### Table of volume per atom, formation energy, maximum zone-centre phonon frequency without LO shift and minimum optical phonon frequency for crystals of space group I-4m2

Calculated volume per atom, formation energy, maximum zone-centre phonon frequency without LO shift and minimum optical phonon frequency are given here for 7 crystals of space group I-4m2. The method is MACE-MPA-0, and the program is MACE.

| crystal | volume per atom (Å³) | formation energy (eV/atom) | max. phonon at Γ, no LO shift (cm⁻¹) | min. optical phonon at Γ (cm⁻¹) |
|---|---|---|---|---|
| AlNiAu | 17.0 | −0.0728 | 239 | 144.2 |
| HfNbGe2O8 | 11.7 | −2.4615 | 832 | 123.8 |
| ZrNiRuSi2 | 14.7 | −0.7923 | 450 | 122.5 |
| Ti2Mo2CN | 13.1 | −0.5695 | 715 | 100.3 |
| ZnGaCuIr | 13.7 | −0.2337 | 174 | 69.8 |
| SmGa3Au | 19.8 | −0.5809 | 250 | −26.2 |
| BaNiCuSb2 | 23.8 | −0.4694 | 168 | −57.5 |

Of the crystals in the table, BaNiCuSb2 has the largest volume per atom, at 23.8 Å³. The smallest volume per atom belongs to HfNbGe2O8, at 11.7 Å³. Where the volume per atom is larger, the maximum zone-centre phonon frequency without LO shift is usually lower. The tendency fails for SmGa3Au and ZnGaCuIr. The volume per atom is 19.8 Å³ for SmGa3Au and 13.7 Å³ for ZnGaCuIr. The maximum zone-centre phonon frequency without LO shift is 250 cm⁻¹ for SmGa3Au and 174 cm⁻¹ for ZnGaCuIr, so that of SmGa3Au is higher. In the table, 3 crystals contain nickel. Their mean volume per atom is 18.5 Å³, against 14.6 Å³ for the rest. Some phonon frequencies in the table may be negative. Each negative value represents an imaginary frequency. An imaginary frequency marks the structure as unstable in this form.